The table covers 12 crystals that contain germanium. Its columns give the formation energies, as calculated with PBEsol in VASP. The mean atomic mass comes from the formula alone, not from the calculations.

| crystal | structure | formation energy (eV/atom) | mean atomic mass (u) |
|---|---|---|---|
| GeSn2Pb3 | Imm2 | 0.22 | 155.27 |
| GeSn | NiAs type | 0.14 | 95.67 |
| Si5Ge5SnC | Cm | 0.11 | 52.86 |
| Ge9Sn | R3m | 0.03 | 77.24 |
| Ge4Te2SeS | Pm | -0.14 | 82.09 |
| SiGe3Sn2N8 | R-3m | -0.21 | 42.53 |
| Ge5SnS6 | Pm | -0.29 | 56.19 |
| Ca3Ga3GeSn2H3 | R3 | -0.45 | 53.54 |
| Al3Pt4Ge | R3 | -0.85 | 116.74 |
| HfGeSn2O8 | P-4m2 | -1.86 | 51.38 |
| ZrTi2NbGe4O16 | I222 | -2.38 | 34.43 |
| HfSi2GeO8 | P2_1 | -2.67 | 36.27 |

Among these crystals, the formation energy is highest for GeSn2Pb3 and lowest for HfSi2GeO8. The values are 0.22 eV/atom and -2.67 eV/atom. Crystals with a higher formation energy mostly have a higher mean atomic mass as well. Si5Ge5SnC and Al3Pt4Ge are an exception. Si5Ge5SnC has the higher formation energy (0.11 eV/atom against -0.85 eV/atom). Yet its mean atomic mass is lower, at 52.86 u against 116.74 u. The 3 crystals that contain oxygen have a mean formation energy of -2.30 eV/atom. The others have a mean of -0.16 eV/atom.